Crystals that contain hafnium: bulk modulus, formation energy and minimum optical phonon frequency

The bulk modulus, formation energy and minimum optical phonon frequency shown for the following 9 crystals that contain hafnium were obtained by calculation, with PET-OMAD-S as the method and UPET as the code.

```
crystal,bulk modulus (GPa),formation energy (eV/atom),min. optical phonon at Γ (cm⁻¹)
ZrHfN2 (R-3m),253,-1.97,146.1
Hf2TiNb3N6 (P3m1),278,-1.56,75.6
HfNbC2 (P4/mmm),254,-0.85,178.2
ZrHfRe2Si2 (Amm2),211,-0.81,83.6
ZrHfSi4 (F222),125,-0.63,127.9
HfPt3Si4 (Pm),165,-0.63,52.9
Hf3Ga2Cu4 (P-62m),131,-0.34,85.9
HfSnTe4 (I-4),14,-0.19,35.0
HfTa2Si3C6 (P3m1),193,-0.01,38.8
```

- Among these crystals, HfNbC2 has the highest minimum optical phonon frequency (178.2 cm⁻¹) and HfSnTe4 the lowest (35.0 cm⁻¹).
- As a rule, the minimum optical phonon frequency is lower where the formation energy is higher, though the trend is not strict.
- The trend does not hold for ZrHfSi4 and Hf2TiNb3N6. Although ZrHfSi4 has a higher formation energy (-0.63 eV/atom versus -1.56 eV/atom), its minimum optical phonon frequency is higher, at 127.9 cm⁻¹ compared with 75.6 cm⁻¹.